For this table we took 11 crystals of space group Amm2 that contain oxygen and ran r2SCAN calculations in VASP to get their densities of states near the Fermi level. Before any of this, the crystal structures had been relaxed with PBEsol. The mean atomic mass in the table was not a calculated result. It followed directly from the formula.

```
crystal	DOS within 0.2 eV of the Fermi level (states/eV per atom)	mean atomic mass (u)
NbMoO5	0.14	38
TiWO5	0.07	45
VWO5	0.21	45
Sr2ZrRuO6	0.19	46
WGeO5	0.12	48
RuWO5	0.24	52
BaSrRu2O6	0.60	52
IrMoO5	0.24	53
TiNbPb2O6	0.27	65
IrWO5	0.24	65
BaSrTa2O6	0.23	68
```

Looking down the density of states near the Fermi level column, BaSrRu2O6 came out on top with 0.60 states/eV per atom, while TiWO5 was at the other end with 0.07 states/eV per atom. Crystals whose density of states near the Fermi level was higher usually had a mean atomic mass that was higher as well, with some exceptions. BaSrRu2O6 and BaSrTa2O6 were among the cases that broke the trend. With 0.60 states/eV per atom, BaSrRu2O6 had a density of states near the Fermi level that was higher than the 0.23 states/eV per atom of BaSrTa2O6, and still its mean atomic mass of 52 u was lower than the 68 u of BaSrTa2O6. We grouped together the 3 crystals that contain ruthenium. Their density of states near the Fermi level averaged 0.34 states/eV per atom, while the other crystals averaged 0.19 states/eV per atom.